### Computed estimated Vickers hardness and transverse speed of sound for a set of crystals that contain aluminium

Listed below are the estimated Vickers hardness and transverse speed of sound of 15 crystals that contain aluminium, as obtained from calculations at the GFN1-xTB level with tblite 0.8.0.

\begin{tabular}{lrr}
\hline
crystal & estimated Vickers hardness (GPa) & transverse speed of sound (km/s) \\
\hline
AlIn6As2P5 (R3m) & 3.21 & 2.1 \\
Al2Ga2SbAs3 (Cm) & 3.66 & 2.3 \\
Al3Ga4As7 (P1) & 4.36 & 2.5 \\
AlIn3P4 (P-4m2) & 3.92 & 2.5 \\
Al2In3P4N (R3m) & 4.02 & 2.6 \\
Al4GaAs5 (Cm) & 4.27 & 2.6 \\
Al5Ga3As4P4 (Cm) & 3.52 & 2.6 \\
AlIn2P3 (I-4m2) & 4.20 & 2.7 \\
Al4Ga2As5P (Cm) & 4.64 & 2.7 \\
Al2Ga2SbAsP2 (P-4) & 4.67 & 2.8 \\
AlGaIn2P4 (Cm) & 4.83 & 2.9 \\
Al2GaAs2P (Cm) & 4.90 & 2.9 \\
Al2GaAsP2 (Cm) & 5.36 & 3.3 \\
Al3BAs2P2 (Pmm2) & 5.81 & 3.4 \\
Al5As2P3 (Cm) & 5.22 & 3.4 \\
\hline
\end{tabular}

On the whole, a higher estimated Vickers hardness is accompanied by a higher transverse speed of sound. Al3Ga4As7 and Al2In3P4N go against this tendency. Al3Ga4As7 has the higher estimated Vickers hardness of the two (4.36 GPa against 4.02 GPa). Yet its transverse speed of sound is lower: 2.5 km/s against 2.6 km/s. Al3BAs2P2 shows the highest estimated Vickers hardness in the set, 5.81 GPa, while the lowest estimated Vickers hardness, 3.21 GPa, is found for AlIn6As2P5.

These calculations do not indicate whether each crystal can be produced. Some of the crystals considered exist only on paper.